The table below lists formation energies for 18 crystals of space group P-3m1 that contain antimony, calculated with PBE in GPAW 26.7.0. The mean atomic mass is not a calculated result. It follows directly from the formula.

| crystal | mean atomic mass (u) | formation energy (eV/atom) |
|---|---|---|
| WMoSb2 | 130.83 | 0.439 |
| MnWSb2 | 120.57 | 0.398 |
| VWSb2 | 119.58 | 0.324 |
| Ge3SnSb4 | 102.95 | 0.137 |
| GeSn3Sb4 | 114.47 | 0.068 |
| In2Sb3 | 118.98 | 0.063 |
| NiAgSb2 | 102.52 | -0.119 |
| NiAuSb2 | 124.80 | -0.168 |
| Ag3Bi2SbS6 | 87.97 | -0.206 |
| PtSb2 | 146.20 | -0.317 |
| CaCd2Sb2 | 101.68 | -0.466 |
| SrCd2Sb2 | 111.19 | -0.516 |
| BaCd2Sb2 | 121.13 | -0.553 |
| SrCaCu2Sb2 | 83.05 | -0.701 |
| Nb2BiSbS4 | 80.60 | -0.831 |
| Cs3Sb2Br9 | 97.24 | -1.310 |
| Ba3CdSb2O9 | 60.79 | -2.001 |
| Rb2Al2Sb2O7 | 44.65 | -2.118 |

There is a positive tendency between formation energy and mean atomic mass. Where the formation energy is higher, the mean atomic mass is mostly higher too. Ge3SnSb4 and PtSb2 do not fit the tendency. The formation energy of Ge3SnSb4 is higher (0.137 eV/atom against -0.317 eV/atom), while its mean atomic mass is lower (102.95 u against 146.20 u). A further exception is NiAgSb2 against BaCd2Sb2. NiAgSb2 has -0.119 eV/atom for formation energy and BaCd2Sb2 has -0.553 eV/atom, so NiAgSb2 has the higher formation energy, while the mean atomic mass of NiAgSb2 (102.52 u) is lower than that of BaCd2Sb2 (121.13 u). The highest formation energy in the table belongs to WMoSb2 (0.439 eV/atom), the lowest to Rb2Al2Sb2O7 (-2.118 eV/atom).